# Table of density, lattice parameter a and band gap for crystals of space group P4/m that contain oxygen

Using VASP 6.6.1 with PBE, we calculated the density, lattice parameter a and band gap for 10 crystals of space group P4/m that contain oxygen. The table shows what came out. Volumes calculated with PBE tend to be a little larger than measured, which makes the densities slightly too low.

| crystal | density (g/cm³) | a (Å) | band gap (eV) |
|---|---|---|---|
| Sr4Zr3SnO12 | 5.51 | 5.8028 | 3.784 |
| Sr2ZrHfO6 | 6.37 | 5.8022 | 3.438 |
| Sr4ZrSn3O12 | 5.92 | 5.7694 | 2.608 |
| Sr2TiSnO6 | 5.59 | 5.6517 | 2.364 |
| Li2TaPO6 | 5.50 | 5.0233 | 1.838 |
| Sr2HfPbO6 | 7.48 | 5.8513 | 1.288 |
| Li2TaAsO6 | 5.78 | 5.2142 | 0.650 |
| Li2VSbO6 | 4.42 | 5.2573 | 0.544 |
| Sr2NbSnO6 | 5.59 | 5.8578 | 0.000 |
| Li2BiSbO6 | 5.88 | 5.5393 | 0.000 |

The 3 crystals that contain zirconium have a mean band gap of 3.277 eV, the others one of 0.955 eV. Knowing the lattice parameter a of a crystal here tells us little about its band gap.